Computed Young's modulus, bulk modulus and elastic constant C11 of selected crystals that contain cadmium

For 6 crystals that contain cadmium, the Young's modulus, bulk modulus and elastic constant C11 given here were calculated with revPBE+D3(BJ), using SIESTA 5.4.2.

<table>
<tr><th>crystal</th><th>structure</th><th>Young's modulus (GPa)</th><th>bulk modulus (GPa)</th><th>C11 (GPa)</th></tr>
<tr><td>Al2CdS4</td><td>spinel</td><td>84.7</td><td>89.45</td><td>107.5</td></tr>
<tr><td>CdS</td><td>wurtzite</td><td>33.6</td><td>57.89</td><td>74.7</td></tr>
<tr><td>Cd3Se2S</td><td>I-4m2</td><td>33.3</td><td>53.28</td><td>74.8</td></tr>
<tr><td>CdSe</td><td>wurtzite</td><td>28.4</td><td>52.41</td><td>65.6</td></tr>
<tr><td>ZnCd2Te2Se</td><td>P3m1</td><td>33.2</td><td>49.42</td><td>69.9</td></tr>
<tr><td>CdTe</td><td>wurtzite</td><td>27.7</td><td>44.54</td><td>56.6</td></tr>
</table>

At the upper end of the bulk modulus values stands Al2CdS4, with 89.45 GPa. At the lower end stands CdTe, with 44.54 GPa. Crystals with a higher bulk modulus tend, on the whole, to have a higher Young's modulus as well.

One departure from this pattern concerns CdSe and ZnCd2Te2Se. The bulk modulus of CdSe is higher (52.41 GPa against 49.42 GPa), while its Young's modulus is lower (28.4 GPa against 33.2 GPa). In the series CdS 57.89 GPa, CdSe 52.41 GPa, CdTe 44.54 GPa, in which one element is replaced by the next member of its group, the bulk modulus decreases at every step.